Point defects in crystals that contain germanium and their calculated change in volume per atom, maximum gap near the Fermi level and distance to the site's neighbours

We calculated the change in volume per atom, maximum gap near the Fermi level and distance to the site's neighbours of 10 point defects in crystals that contain germanium with r2SCAN, using the unnamed plane-wave code, and the results are collected in the following table.

```
crystal       crystal structure                                                               defect  change in volume (%)  max. gap near the Fermi level (eV)  mean distance to neighbours (Å)
LiGe2N3                  Cmc2_1                                           In-doped, cell of 36 atoms                 2.881                               2.200                            2.090
SiGeO4                     Cmmm  Ag-doped, −1.5% biaxial strain in the (001) plane, cell of 48 atoms                 1.923                               2.767                            1.988
SiGe                zinc blende                                           Nb-doped, cell of 54 atoms                 0.952                               0.266                            2.526
Si6GeSn                   P-42m                                            B-doped, cell of 32 atoms                -3.196                               0.219                            2.086
Mg2Zn2SiGeS8               C2/m                                           Ga-doped, cell of 56 atoms                -0.103                               0.436                            2.486
MgCu2GeTe4                I-42m                                                                5% As                -1.379                               0.342                            2.425
CdGeP2                    I-42d                                            N-doped, cell of 32 atoms                -3.166                               0.912                            2.149
GeN2                       Pa-3                                                              3.12% F                 1.007                               2.526                            2.049
GeTe                        R3m                                                              3.7% Cr                 0.073                               0.278                            2.946
GeO2                   P4_2/mnm                                           Se-doped, cell of 48 atoms                 1.619                               2.158                            1.995
```

Among the crystals considered, GeTe with 3.7% Cr has the largest distance to the site's neighbours (2.946 Å) and Ag-doped SiGeO4 the smallest (1.988 Å). As a rule, though not without exceptions, crystals whose distance to the site's neighbours is larger have a smaller maximum gap near the Fermi level.

Not all crystals follow this pattern. The distance to the site's neighbours is larger for Ga-doped Mg2Zn2SiGeS8 (2.486 Å) than for B-doped Si6GeSn (2.086 Å), whereas the maximum gap near the Fermi level of Ga-doped Mg2Zn2SiGeS8 (0.436 eV) is larger than that of B-doped Si6GeSn (0.219 eV). Despite a similar distance to the site's neighbours, 2.090 Å for In-doped LiGe2N3 and 2.086 Å for B-doped Si6GeSn, the two crystals differ considerably in maximum gap near the Fermi level: 2.200 eV and 0.219 eV.